Computed minimum direct gaps for crystals of space group P4/m

Calculations with HSE06 in VASP supply the minimum direct gaps of 7 crystals of space group P4/m, which the following table sets side by side. We take the structures as relaxed with PBEsol and do not relax them again. One column, the mean atomic mass, stands apart: the formula determines it, not the calculations.

```
crystal    mean atomic mass (u)  minimum direct gap (eV)
Li2HfWO6                   47.2                     3.69
Li2WSnO6                   41.2                     3.73
Li2WPbO6                   50.1                     1.52
Li2TaNbO6                  38.4                     3.66
Li2WGeO6                   36.6                     3.61
Li2TiWO6                   34.2                     3.25
Sr2ZrSnO6                  48.1                     5.68
```

The mean atomic masses scatter without a clear trend when we order the crystals by minimum direct gap.